This table covers 11 point defects in crystals that contain ruthenium. The density of states near the Fermi level, substitution energy, distance to the site's neighbours and change in volume per atom shown for each were calculated with r2SCAN, with the unnamed plane-wave code as the code.

```
crystal   crystal structure                                                               defect  DOS within 0.4 eV of the Fermi level (states/eV per atom)  substitution energy (eV)  mean distance to neighbours (Å)  change in volume (%)
YRu2Si2              I4/mmm                                           Hf-doped, cell of 25 atoms                                                      0.422                       1.1                           3.1829                  -1.7
Al3Ru2               I4/mmm                                           In-doped, cell of 45 atoms                                                      0.287                       2.0                           2.8258                   1.2
AlRu              CsCl type                                           Sn-doped, cell of 32 atoms                                                      0.590                       1.2                           2.7696                   2.0
NbRu3                P4/mmm  Cu-doped, −1.6% biaxial strain in the (001) plane, cell of 32 atoms                                                      0.979                       0.1                           2.7134                  -0.3
Ru                      hcp                                            V-doped, cell of 36 atoms                                                      0.795                      -0.6                           2.6667                  -0.1
Al3Rh2Ru             P4/mmm                                           In-doped, cell of 24 atoms                                                      0.286                       1.9                           2.6529                   2.2
Ta3Ru5B2             P4/mbm                                           Ti-doped, cell of 40 atoms                                                      0.178                      -1.0                           2.6045                  -0.6
Ru2B3              P6_3/mmc                                           Ga-doped, cell of 40 atoms                                                      0.225                       2.1                           2.3326                   2.7
RuO2               P4_2/mnm                                           Si-doped, cell of 24 atoms                                                      0.626                       5.2                           2.2159                   5.1
RuB2                   Pmmn                                           Co-doped, cell of 48 atoms                                                      0.245                       1.1                           2.1206                  -0.8
RuO3                 P6_322                                            P-doped, cell of 24 atoms                                                      0.478                      -3.0                           1.5882                   4.2
```

In this table there is no clear relation between the distance to the site's neighbours and the density of states near the Fermi level. For the density of states near the Fermi level, the range runs from 0.178 states/eV per atom for Ti-doped Ta3Ru5B2 up to 0.979 states/eV per atom for Cu-doped NbRu3.

These are neutral defects, and the energies refer to exchange of atoms with the pure elements.